Data on films with (0001) faces: band gap, electron affinity and ionisation energy

For 15 films with (0001) faces, the band gap, electron affinity and ionisation energy were calculated with HSE06 using VASP 6.6.1, and the results are given below. The crystal structures were relaxed beforehand with PBEsol.

\begin{tabular}{lrrrrr}
\hline
crystal & crystal structure & film & band gap (eV) & electron affinity (eV) & ionisation energy (eV) \\
\hline
LaCl3(0001) & P6\_3/m & 4.3 Å & 6.615 & 2.605 & 9.2 \\
Al2O3(0001) & R-3c & 10.8 Å & 6.409 & 1.446 & 7.9 \\
SiO2(0001) & P3\_221 & 7.3 Å & 5.358 & 4.334 & 9.7 \\
GeO2(0001) & P3\_221 & 7.6 Å & 4.426 & 5.118 & 9.5 \\
SnO2(0001) & P3\_221 & 10.4 Å & 3.318 & 5.196 & 8.5 \\
In2O3(0001) & R-3c & 7.3 Å & 3.081 & 4.677 & 7.8 \\
ScAl3O6(0001) & – & 9 Å, Sc at the surface & 2.707 & 1.172 & 3.9 \\
Ge3N4(0001) & P6\_3/m & 6.2 Å & 2.349 & 4.696 & 7.0 \\
Al2S3(0001) & R-3c & 10.9 Å & 2.196 & 5.446 & 7.6 \\
Ge15As2N18(0001) & – & 8 Å, As at the surface & 2.049 & 4.294 & 6.3 \\
Ge(0001) & P6\_3/mmc & 6.6 Å, H-capped & 1.459 & 3.530 & 5.0 \\
Ba9Al2GaN9(0001) & – & 8 Å, Al at the surface & 1.408 & 1.943 & 3.4 \\
Ge15Sb2N18(0001) & – & 8 Å, Sb at the surface & 1.340 & 4.309 & 5.6 \\
Na3Bi(0001) & P6\_3/mmc & 14.4 Å & 0.455 & 2.647 & 3.1 \\
Te(0001) & P3\_221 & 11.9 Å & 0.438 & 4.981 & 5.4 \\
\hline
\end{tabular}

LaCl3(0001) has the largest band gap, 6.615 eV, while Te(0001) has the smallest, 0.438 eV. The band gap and the ionisation energy tend to rise together: a larger band gap usually goes with a higher ionisation energy. Compare ScAl3O6(0001) and Ge15As2N18(0001): the band gap is 2.707 eV for ScAl3O6(0001) and 2.049 eV for Ge15As2N18(0001), while the ionisation energy is 3.9 eV and 6.3 eV. So the crystal with the larger band gap here has the lower ionisation energy. Averaged over the 6 crystals that contain oxygen, the band gap is 4.216 eV. For the rest it is 2.034 eV.